This table records the band gap and mean nearest-neighbour distance obtained for 11 sheets that contain magnesium. All values were calculated with rev-vdW-DF2 in VASP.

```
crystal            form  band gap (eV)  mean nearest-neighbour distance (Å)
Mg2Al2Se5      2 layers            1.2                                 2.47
MgIn2Se4       2 layers            0.5                                 2.60
MgSiS3     single layer            0.0                                 2.38
MgCl2          4 layers            5.5                                 2.51
MgZnI4     single layer            2.0                                 2.88
MgSnP2S6       2 layers            1.8                                 2.19
MgSn2O3        2 layers            0.6                                 2.11
MgPbO2         4 layers            1.8                                 2.10
MgPb3O4    single layer            2.6                                 2.13
Mg3ICl5        2 layers            4.7                                 2.55
MgSnO2         3 layers            1.3                                 2.06
```

The largest band gap was found for MgCl2, at 5.5 eV. The smallest band gap belonged to MgSiS3, at 0.0 eV. No clear relation between band gap and mean nearest-neighbour distance was seen in this table.